Listed below are 9 crystals that contain zinc with their density, transverse speed of sound and elastic constant C11, all calculated with MACE-MPA-0+D3(BJ) in MACE 0.3.16.

| crystal | density (g/cm³) | transverse speed of sound (km/s) | C11 (GPa) |
|---|---|---|---|
| MgZnAl4O8 (F-43m) | 4.0 | 5.01 | 289.2 |
| Ca3ZnO4 (Pm-3m) | 4.0 | 4.37 | 233.9 |
| Zn2Al3GaO8 (R-3m) | 4.9 | 4.34 | 340.4 |
| Sc2ZnO4 (spinel) | 4.3 | 4.07 | 237.9 |
| La2ZnSiO6 (P4/mmm) | 6.9 | 3.69 | 308.9 |
| MgZn3CdS5 (R3m) | 3.9 | 2.39 | 107.8 |
| MgZnCdSe3 (P3m1) | 4.7 | 1.85 | 78.4 |
| ZnHgSe2 (R3m) | 6.8 | 1.50 | 76.9 |
| ZnHgSe2 (P6_3mc) | 6.8 | 1.49 | 71.7 |

Among all entries, MgZnAl4O8 shows the highest transverse speed of sound (5.01 km/s) and ZnHgSe2 (P6_3mc) the lowest (1.49 km/s). As a rule, though not always, the entries with a higher elastic constant C11 also show a higher transverse speed of sound.

Consider La2ZnSiO6 and Ca3ZnO4. Although the elastic constant C11 of La2ZnSiO6 is higher (308.9 GPa against 233.9 GPa), its transverse speed of sound is lower: 3.69 km/s against 4.37 km/s. Of the entries, 5 contain oxygen. Their mean transverse speed of sound is 4.30 km/s, against 1.81 km/s for the remainder.